Calculations with optB88-vdW in SIESTA supplied the band gap, mean nearest-neighbour distance and maximum zone-centre phonon frequency without LO shift shown below for 13 crystals that contain indium.

\begin{tabular}{lrrr}
\hline
crystal & band gap (eV) & mean nearest-neighbour distance (Å) & max. phonon at Γ, no LO shift (cm⁻¹) \\
\hline
InBN2 (P-6m2) & 0.000 & 1.9206 & 884.8 \\
InSb (zinc blende) & 0.000 & 2.8817 & 168.8 \\
GaInAsP (P3m1) & 0.000 & 2.5226 & 308.8 \\
In2AsP (P-4m2) & 0.000 & 2.6362 & 300.6 \\
NaInBr4 (P3m1) & 0.000 & 2.9202 & 172.3 \\
In4Sb3P (P-43m) & 0.000 & 2.7363 & 262.3 \\
GaInN2 (R-3m) & 0.150 & 2.2327 & 526.5 \\
ScInN2 (P4/mmm) & 0.261 & 2.3067 & 495.8 \\
InAgS2 (I-42d) & 0.292 & 2.5309 & 303.0 \\
GaInP2 (P3m1) & 0.347 & 2.4545 & 339.1 \\
Ga3InSe2S2 (P3m1) & 0.655 & 2.4991 & 317.4 \\
YSc2InN4 (I4/mmm) & 0.688 & 2.3285 & 536.5 \\
InBr (CsCl type) & 1.221 & 3.4573 & 31.3 \\
\hline
\end{tabular}

Of the crystals listed, InBN2 has the highest maximum zone-centre phonon frequency without LO shift, at 884.8 cm⁻¹, and InBr the lowest, at 31.3 cm⁻¹. As a rule, though not without exceptions, the crystals whose mean nearest-neighbour distance is larger have the lower maximum zone-centre phonon frequency without LO shift. One exception is NaInBr4: its mean nearest-neighbour distance of 2.9202 Å is larger than the 2.8817 Å of InSb, but its maximum zone-centre phonon frequency without LO shift, 172.3 cm⁻¹, is higher than that of InSb, 168.8 cm⁻¹. Crystals that contain nitrogen, 4 in number, show a mean maximum zone-centre phonon frequency without LO shift of 610.9 cm⁻¹, compared with 244.8 cm⁻¹ for the rest.